### Table of Poisson's ratio, transverse speed of sound and longitudinal speed of sound for crystals of space group P4/mmm that contain tellurium

Calculations with PBE in Quantum ESPRESSO gave the Poisson's ratio, transverse speed of sound and longitudinal speed of sound shown below for 6 crystals of space group P4/mmm that contain tellurium.

| crystal | Poisson's ratio | transverse speed of sound (km/s) | longitudinal speed of sound (km/s) |
|---|---|---|---|
| Pb2TeSe | 0.2535 | 1.78 | 3.1 |
| SnPbTe2 | 0.2369 | 1.90 | 3.2 |
| CaPbTe2 | 0.2540 | 1.92 | 3.3 |
| Sr2TeSe | 0.2355 | 2.25 | 3.8 |
| BaSrTeO | 0.2355 | 2.27 | 3.9 |
| Ca2TeSe | 0.2317 | 2.60 | 4.4 |

The Poisson's ratio ranges from 0.2317 for Ca2TeSe to 0.2540 for CaPbTe2. The Poisson's ratio and the longitudinal speed of sound tend to move in opposite directions. Where the Poisson's ratio is higher, the longitudinal speed of sound is mostly lower. The tendency does not hold for CaPbTe2 and Pb2TeSe. Although CaPbTe2 has the higher Poisson's ratio, 0.2540 against 0.2535, its longitudinal speed of sound of 3.3 km/s is higher than the 3.1 km/s of Pb2TeSe. The 3 crystals that contain lead have a mean Poisson's ratio of 0.2481. The others average 0.2342.